This table gives the change in volume per atom, substitution energy and maximum gap near the Fermi level of 9 point defects in crystals that contain nitrogen. The figures were calculated, using PBE+D3(BJ) within VASP.

| crystal | crystal structure | defect | change in volume (%) | substitution energy (eV) | max. gap near the Fermi level (eV) |
|---|---|---|---|---|---|
| B3PN2 | R32 | O-doped, cell of 36 atoms | -0.40 | -0.159 | 1.36 |
| HfIN | R-3m | Zr-doped, cell of 24 atoms | 0.28 | 0.054 | 0.90 |
| ZrNCl | R-3m | Br-doped, cell of 24 atoms | 1.32 | 0.340 | 1.72 |
| Ge5SnN8 | R-3m | S-doped, cell of 28 atoms | 5.06 | 1.204 | 0.79 |
| AlBPN | P-6m2 | Ga-doped, cell of 36 atoms | 0.59 | 1.527 | 0.58 |
| ZnSiN2 | R3m | Cu-doped, cell of 28 atoms | -0.68 | 1.599 | 0.38 |
| ZrTiI2N2 | Pmm2 | Se-doped, cell of 24 atoms | -1.29 | 1.635 | 0.46 |
| Ti2BrN2Cl | R3m | S-doped, cell of 24 atoms | -1.01 | 2.169 | 0.63 |
| Al3NO3 | R-3m | Ge-doped, cell of 28 atoms | 7.63 | 8.867 | 0.62 |

The maximum gap near the Fermi level ranges from 0.38 eV for Cu-doped ZnSiN2 up to 1.72 eV for Br-doped ZrNCl. There is a tendency, rather than a strict rule, for a larger maximum gap near the Fermi level to accompany a lower substitution energy. Compare Ge-doped Al3NO3 with Cu-doped ZnSiN2. The maximum gap near the Fermi level is 0.62 eV for Ge-doped Al3NO3 and 0.38 eV for Cu-doped ZnSiN2, so Ge-doped Al3NO3 has the larger maximum gap near the Fermi level, but its substitution energy is higher: 8.867 eV against 1.599 eV. Compare S-doped Ti2BrN2Cl and Ge-doped Al3NO3: their maximum gaps near the Fermi level are almost equal, at 0.63 eV and 0.62 eV, whereas their substitution energies differ markedly, at 2.169 eV and 8.867 eV.

The defects are neutral, and their energies refer to atoms exchanged with the pure elements.